For 13 crystals that contain molybdenum, the band gaps listed here come from calculations with PBE, carried out in PySCF 2.15.1. All values refer to crystal structures that were relaxed beforehand with PBE+D3(BJ). The mean atomic mass listed in the table is not a result of the calculations. It follows directly from the chemical formula.

```
crystal,structure,mean atomic mass (u),band gap (eV)
WMoO4,P-6m2,57.30,0.41
TaMo3S8,P-6m2,60.44,0.00
WMoS4,Pm,68.01,0.85
MoSnSe2S2,Pm,72.79,0.00
W3MoS8,P-6m2,75.33,0.84
Mo2Se3S,P2/m,76.81,0.67
TaMoSe2S2,P-6m2,83.16,0.00
WMoSe3S,P3m1,91.46,0.75
Mo2Te2SeS,P3m1,93.02,0.45
NbW2MoSe8,P3m1,99.03,0.00
ReWMo2Se8,P-6m2,99.48,0.00
WMoTe4,P-6m2,131.70,0.61
W3MoTe8,Pm,139.02,0.00
```

The mean atomic mass and the band gap show no clear connection in this table.

With PBE, calculated band gaps tend to come out smaller than those found in measurements.